For 12 crystals that contain niobium, the Fermi velocity and density of states near the Fermi level were calculated with RPBE in SIESTA, and the results are collected in the table. The column for mean atomic mass is derived from the formula rather than from the calculations.

| crystal | mean Fermi velocity (×10⁵ m/s) | DOS within 0.2 eV of the Fermi level (states/eV per atom) | mean atomic mass (u) |
|---|---|---|---|
| NbIr3 (Cu3Au type) | 5.880 | 0.4 | 167.4 |
| NbRu (P4/mmm) | 4.277 | 1.2 | 97.0 |
| TaNbC (R3m) | 3.541 | 0.7 | 95.3 |
| NbGe2Sn (P-4m2) | 3.335 | 0.8 | 89.2 |
| NbVMo (I4mm) | 4.151 | 1.1 | 79.9 |
| TiNbMo (I4mm) | 3.023 | 1.5 | 78.9 |
| HfNbN2 (P4/mmm) | 8.301 | 0.4 | 74.9 |
| HfNbCN (R3m) | 6.378 | 0.3 | 74.4 |
| HfNbC2 (P4/mmm) | 6.984 | 0.3 | 73.9 |
| TiNbCu2 (Pmm2) | 3.668 | 0.8 | 67.0 |
| NbAl (I4_1/amd) | 4.243 | 0.6 | 59.9 |
| NbMoN2 (P4/mmm) | 5.321 | 0.7 | 54.2 |

As a rule, a higher density of states near the Fermi level goes with a lower Fermi velocity, though the pattern is not strict. NbRu and TaNbC go against this tendency. The density of states near the Fermi level of NbRu is higher (1.2 states/eV per atom against 0.7 states/eV per atom), while its Fermi velocity is higher: 4.277 ×10⁵ m/s against 3.541 ×10⁵ m/s. HfNbN2 is another exception: it has the higher density of states near the Fermi level (0.4 states/eV per atom against 0.3 states/eV per atom for HfNbCN), yet its Fermi velocity is higher, at 8.301 ×10⁵ m/s compared with 6.378 ×10⁵ m/s. On average, the Fermi velocity is 7.221 ×10⁵ m/s for the 3 crystals that contain hafnium and 4.160 ×10⁵ m/s for the rest. The Fermi velocity ranges from 3.023 ×10⁵ m/s for TiNbMo to 8.301 ×10⁵ m/s for HfNbN2.